## Table of band gap, formation energy and volume per atom for crystals that contain sodium

This table lists the band gap, formation energy and volume per atom of 7 crystals that contain sodium. All values were calculated with LDA in ABINIT 10.8.3.

```
crystal	band gap (eV)	formation energy (eV/atom)	volume per atom (Å³)
Na5Mg (P-62m)	0.000	0.0519	30.7
NaTaO3 (P4/mbm)	2.351	-3.0095	11.4
Na2AuSn (F-43m)	0.000	-0.3069	19.9
NaLi2As (Heusler)	1.033	-0.6502	15.4
NaLiTa2O6 (Cmmm)	2.382	-2.9922	11.1
NaLi2Bi (Heusler)	0.330	-0.5658	19.7
NaLi2Sb (Heusler)	0.646	-0.6397	18.4
```

Look at NaLi2As 1.033 eV, NaLi2Sb 0.646 eV, NaLi2Bi 0.330 eV. One element goes down the group, and the band gap drops step by step. Crystals with a larger band gap tend to have a smaller volume per atom.